For 10 crystals of space group Pna2_1 that contain nitrogen, the table gives the volume per atom, density and lattice parameter c as calculated with r2SCAN in the unnamed plane-wave code. Unlike the other columns, the mean atomic mass is not a calculated result but follows from the formula.

| crystal | volume per atom (Å³) | mean atomic mass (u) | density (g/cm³) | c (Å) |
|---|---|---|---|---|
| CdGeN2 | 13.1 | 53.26 | 6.7 | 5.43 |
| ZnSnN2 | 13.5 | 53.03 | 6.5 | 5.47 |
| ZnGeN2 | 11.3 | 41.51 | 6.1 | 5.19 |
| CdSiN2 | 11.9 | 42.13 | 5.9 | 5.25 |
| ZnSiN2 | 10.3 | 30.37 | 4.9 | 5.02 |
| MgGeN2 | 11.7 | 31.24 | 4.4 | 5.17 |
| MnSiN2 | 10.7 | 27.76 | 4.3 | 5.07 |
| ScAlN2 | 12.1 | 24.99 | 3.4 | 4.99 |
| BeSiN2 | 8.3 | 16.28 | 3.2 | 4.67 |
| MgSiN2 | 10.6 | 20.10 | 3.1 | 4.98 |

On the whole, the crystals with the higher mean atomic mass also have the larger lattice parameter c. The tendency fails for CdGeN2 against ZnSnN2: the mean atomic mass of CdGeN2 is higher (53.26 u versus 53.03 u), and still its lattice parameter c is smaller (5.43 Å versus 5.47 Å).